Recorded below are the minimum direct gap, electron affinity and ionisation energy of 7 sheets that contain tungsten. Every value was calculated with PBE using CP2K 2026.2. Geometries were taken from a prior relaxation with PBE+D3(BJ).

```
crystal                     form  minimum direct gap (eV)  electron affinity (eV)  ionisation energy (eV)
WS2        turned 180°, S over W                      1.9                   3.732                     5.1
WSe2     turned 180°, Se over Se                      1.7                   3.486                     5.0
WS3                     3 layers                      1.1                   4.779                     5.8
WMoO4                   5 layers                      1.5                   5.493                     6.3
WMoS4                   3 layers                      1.6                   4.211                     5.2
WMoTe4              single layer                      1.2                   3.584                     4.8
WO2                 single layer                      1.9                   5.322                     6.7
```

As far as this table goes, the minimum direct gap does not follow the ionisation energy in any clear way.